Debye temperature, bulk modulus and elastic constant C13 of crystals of space group I4/mmm that contain molybdenum: calculated values

Using MACE 0.3.16 at the MACE-MPA-0 level, the Debye temperature, bulk modulus and elastic constant C13 were worked out for 17 crystals of space group I4/mmm that contain molybdenum, as the table shows.

| crystal | elastic Debye temperature (K) | bulk modulus (GPa) | C13 (GPa) |
|---|---|---|---|
| MoSn2 | 261.6 | 100.5 | 75.6 |
| Hf2MoSi6 | 458.0 | 153.0 | 95.5 |
| MoSi2 | 732.0 | 247.7 | 104.7 |
| Ta2MoSi6 | 565.0 | 209.5 | 104.7 |
| Ru2MoSi6 | 507.7 | 194.7 | 127.2 |
| Ti2RuMo2 | 426.9 | 225.4 | 131.4 |
| Pd8Mo | 324.2 | 173.1 | 147.9 |
| Nb2WMo2 | 364.2 | 272.7 | 161.3 |
| Zr2MoN3 | 538.5 | 269.3 | 165.4 |
| Al3Ru4Mo | 531.4 | 251.7 | 168.0 |
| Ti3Mo2N5 | 585.6 | 294.6 | 170.4 |
| Nb2MoCN2 | 478.9 | 270.8 | 170.9 |
| Hf2Mo3N5 | 445.3 | 292.9 | 173.9 |
| Hf2MoN3 | 450.0 | 308.6 | 192.5 |
| Rh8Mo | 477.0 | 276.2 | 211.4 |
| TaMo2 | 394.8 | 314.6 | 214.1 |
| W2MoN3 | 397.0 | 397.5 | 255.6 |

No crystal in the table exceeded the elastic constant C13 of W2MoN3, which came to 255.6 GPa, and none fell below the 75.6 GPa of MoSn2. The elastic constant C13 and the bulk modulus tended to go up together in this table. Not every pair followed this tendency. Pd8Mo had the higher elastic constant C13 (147.9 GPa against 104.7 GPa for MoSi2), yet its bulk modulus was lower: 173.1 GPa against 247.7 GPa.